Calculated effective electron mass and density of crystals of three elements

For 9 crystals of three elements, we calculated the effective electron mass and density with r2SCAN+D3(BJ) as implemented in VASP.

| crystal | structure | electron mass (mₑ) | density (g/cm³) |
|---|---|---|---|
| Ga4TeSe3 | P3m1 | 0.15 | 5.145 |
| Ga4Te3Se | P-6m2 | 0.16 | 5.319 |
| HgPbTe2 | R3m | 0.28 | 7.195 |
| Al3B5N8 | Amm2 | 0.52 | 2.360 |
| La2GeCl2 | R-3m | 0.42 | 4.575 |
| Ga2TeSe | P3m1 | 0.14 | 5.246 |
| In4Se3S | P-3m1 | 0.14 | 5.239 |
| In8Se7S | Pm | 0.13 | 5.348 |
| CsPbF3 | cubic perovskite | 0.43 | 5.903 |

No consistent trend connects the effective electron mass with the density in this table. The largest effective electron mass in the table belongs to Al3B5N8, at 0.52 mₑ, and the smallest effective electron mass to In8Se7S, at 0.13 mₑ. The mean effective electron mass is 0.14 mₑ among the 5 crystals that contain selenium and 0.41 mₑ among the others.